Calculations with PBEsol, run in VASP, provide the surface energy, ionisation energy, electron affinity and minimum direct gap of the 11 films with (10-10) faces that contain tellurium listed below.

| crystal | crystal structure | film | surface energy (J/m²) | ionisation energy (eV) | electron affinity (eV) | minimum direct gap (eV) |
|---|---|---|---|---|---|---|
| HgTe(10-10) | wurtzite | 4.0 Å | 0.141 | 5.031 | 4.1 | 0.967 |
| CdTe(10-10) | wurtzite | 4.0 Å | 0.222 | 5.345 | 3.6 | 1.766 |
| Cd3Hg3TeSe2S3(10-10) | P31m | 12.8 Å | 0.226 | 5.531 | 4.8 | 0.745 |
| MgZnCdTe3(10-10) | P6_3mc | 11.6 Å | 0.262 | 5.331 | 3.8 | 1.552 |
| ZnBe3Cd2Te3Se3(10-10) | P31m | 12.2 Å | 0.335 | 5.430 | 3.7 | 1.698 |
| SbTe(10-10) | P-3m1 | 5.0 Å | 0.353 | 4.599 | 4.3 | 0.513 |
| MgTe(10-10) | P6_3mc | 7.9 Å | 0.360 | 5.733 | 3.7 | 2.127 |
| PtTe2(10-10) | CdI2 type | 3.5 Å | 0.415 | 4.702 | 4.3 | 1.206 |
| Pb3Te2Se(10-10) | P-3m1 | 11.6 Å | 0.441 | 4.549 | 4.2 | 0.471 |
| NaLaTe2(10-10) | R-3m | 5.3 Å | 0.517 | 4.542 | 4.0 | 0.586 |
| Mg6Te5Se(10-10) | P-3m1 | 3.6 Å | 0.523 | 4.522 | 4.1 | 0.413 |

A higher ionisation energy is usually accompanied by a larger minimum direct gap in this table. An exception is Cd3Hg3TeSe2S3(10-10) compared with MgZnCdTe3(10-10). Its ionisation energy is higher: 5.531 eV versus 5.331 eV. Its minimum direct gap is smaller: 0.745 eV versus 1.552 eV. A mean minimum direct gap of 1.440 eV is found for the 4 entries that contain cadmium, against 0.898 eV for the rest of the table.